**Results for crystals that contain gallium: effective electron mass, band gap, volume per atom and density**

For 21 crystals that contain gallium, the effective electron mass, band gap, volume per atom and density were calculated with r2SCAN, using VASP 6.6.1, and the results are collected in the table.

\begin{tabular}{lrrrrr}
\hline
crystal & structure & electron mass (mₑ) & band gap (eV) & volume per atom (Å³) & density (g/cm³) \\
\hline
Mg4Ga2Ag2Se7S & Pm & 0.19 & 2.135 & 25.1 & 4.28 \\
V2GaBiO8 & P-1 & 2.31 & 2.158 & 11.7 & 6.02 \\
K2GaBO4 & F-43m & 0.44 & 4.168 & 13.5 & 3.42 \\
YGaO3 & Pnma & 0.47 & 4.730 & 11.0 & 6.22 \\
Ga2CuPSe2 & I-4m2 & 0.09 & 0.556 & 21.3 & 5.10 \\
ScGa3O6 & R3 & 0.33 & 4.114 & 10.2 & 5.69 \\
Al2GaInSb4 & P-4m2 & 0.13 & 0.784 & 30.7 & 4.90 \\
ScAl2GaN4 & P2/m & 0.31 & 2.192 & 9.4 & 4.99 \\
Sc3Al3Ga2As8 & Cmm2 & 0.28 & 0.960 & 24.9 & 3.97 \\
AlGaS3 & Cc & 0.38 & 2.776 & 21.9 & 2.93 \\
GaB2P3 & Imm2 & 0.32 & 0.742 & 14.1 & 3.61 \\
GaIn2As2P & I-4m2 & 0.04 & 0.503 & 25.6 & 5.19 \\
Al3GaIn2SbAs5 & Cm & 0.08 & 1.014 & 25.6 & 4.74 \\
ScAl2GaO6 & P-3m1 & 0.46 & 4.140 & 10.0 & 4.41 \\
AlGa4SbAs4 & Cm & 0.06 & 0.720 & 23.9 & 5.05 \\
GaSiO3 & P-31m & 0.40 & 4.530 & 11.5 & 4.22 \\
Ga3AlAs4 & Cm & 0.09 & 1.100 & 22.8 & 4.87 \\
HfGa2MoO8 & Cm & 2.15 & 1.895 & 12.6 & 5.94 \\
Al2Ga2PN3 & Pm & 0.22 & 0.332 & 12.9 & 4.27 \\
ZnAlGaS4 & I-4 & 0.28 & 3.521 & 20.9 & 3.30 \\
AlGaInSbAs2 & C2 & 0.05 & 0.521 & 26.6 & 5.02 \\
\hline
\end{tabular}

The largest volume per atom in this set belongs to Al2GaInSb4 (30.7 Å³) and the smallest to ScAl2GaN4 (9.4 Å³). In most pairs of crystals, the one with the larger effective electron mass has the smaller volume per atom.

Compare HfGa2MoO8 with ScAl2GaN4: although HfGa2MoO8 has the larger effective electron mass, 2.15 mₑ as opposed to 0.31 mₑ, its volume per atom (12.6 Å³) is larger than that of ScAl2GaN4 (9.4 Å³). A mean volume per atom of 27.1 Å³ is found for the 4 crystals that contain indium, compared with 16.3 Å³ for all others.

Calculations of this kind do not show whether all of these crystals can be made, and some of them exist only on paper.